This table collects formation energy, volume per atom and density for 8 crystals that contain arsenic, each calculated with PBEsol in GPAW 26.7.0.

```
crystal    structure  formation energy (eV/atom)  volume per atom (Å³)  density (g/cm³)
Mo3AsP2          R32                     -0.6014                  14.7             7.99
BaCu2As2      I4/mmm                     -0.5304                  20.0             6.89
AlTlAsP       Pmn2_1                     -0.1383                  24.6             5.68
Ga4SbAs3      Cmc2_1                     -0.2319                  24.3             5.34
Zn4As2Se       P-6m2                     -0.1206                  23.3             4.99
Ga2AsP           R3m                     -0.3365                  22.0             4.63
As2O3           Pccn                     -1.1514                  15.5             4.23
Al3BSbAs3       Ima2                     -0.0920                  21.8             4.18
```

The highest formation energy in the table belongs to Al3BSbAs3, at -0.0920 eV/atom, and the lowest to As2O3, at -1.1514 eV/atom. On the whole, volume per atom follows formation energy: where the formation energy is higher, the volume per atom tends to be larger. The trend does not hold for Al3BSbAs3 and Ga4SbAs3. Although the formation energy of Al3BSbAs3 is higher (-0.0920 eV/atom versus -0.2319 eV/atom), its volume per atom is smaller (21.8 Å³ versus 24.3 Å³).